The table lists elastic constant C13, density and elastic constant C33 for 11 crystals of space group R3m, calculated with PET-MAD-S 1.6 in UPET. The mean atomic mass depends only on the formula of a crystal and is therefore not part of the calculated results.

```
crystal       C13 (GPa)  mean atomic mass (u)  density (g/cm³)  C33 (GPa)
InAgSn            52.51                 113.8             8.17      67.57
LaCuSbCl          23.85                  89.9             4.02      69.37
SrZrPt2Bi2        40.63                 164.5            10.46      71.49
AlInTeC           24.89                  70.4             5.18      75.89
Al3Ga2Sb2As3      29.57                  68.9             4.51     123.36
CdRuP2            54.47                  68.9             5.54     145.66
Si7Ge2Sn          38.14                  46.1             3.48     159.26
TiWCO            120.37                  64.9            10.09     188.03
LuAuPF            68.46                 105.5            10.70     229.57
ZrHfAl4C5         64.93                  39.8             5.54     369.67
Al2In2BN5        105.19                  36.4             5.25     447.63
```

Of all the entries, TiWCO reaches the highest elastic constant C13 and LaCuSbCl the lowest, with 120.37 GPa and 23.85 GPa respectively. There is a general tendency for a higher elastic constant C13 to go with a higher elastic constant C33. The tendency does not hold for InAgSn and AlInTeC. Although the elastic constant C13 of InAgSn is higher (52.51 GPa compared with 24.89 GPa), its elastic constant C33 of 67.57 GPa is lower than the 75.89 GPa of AlInTeC.